Crystals that contain phosphorus and their computed band gaps

I calculated the band gaps of 9 crystals that contain phosphorus with LDA, using ABINIT 10.8.3, and put the results in the table below. For the structures I used r2SCAN+D3(BJ) relaxations done in advance, with a different method from the one used here. The average atomic mass is fixed by the formula, so it doesn't depend on the calculations.

| crystal | band gap (eV) | mean atomic mass (u) |
|---|---|---|
| InB5P3N3 (P3m1) | 0.000 | 25.3 |
| B6PN5 (P-6m2) | 0.191 | 13.8 |
| AlB7P8 (Pmm2) | 0.199 | 21.9 |
| BPS4 (I222) | 1.800 | 28.3 |
| InPS4 (I222) | 1.833 | 45.7 |
| PI3 (P6_3) | 1.882 | 102.9 |
| AlPS4 (I222) | 2.251 | 31.0 |
| PBr3 (P6_3) | 2.852 | 67.7 |
| PCl3 (P6_3) | 3.804 | 34.3 |

I get the largest band gap for PCl3, 3.804 eV, and the smallest band gap for InB5P3N3, 0.000 eV. I see a tendency for a larger band gap to come with a higher mean atomic mass, with a few entries that don't follow it. It doesn't hold for every pair. For PCl3 I get a band gap of 3.804 eV and a mean atomic mass of 34.3 u, for PI3 a band gap of 1.882 eV and a mean atomic mass of 102.9 u, so PCl3 has the larger band gap but its mean atomic mass is lower. The mean band gap is 0.547 eV among the 4 crystals that contain boron, against 2.524 eV among those that don't. The band gap drops steadily along PCl3 3.804 eV, PBr3 2.852 eV, PI3 1.882 eV, where the only change is one element moving down the group.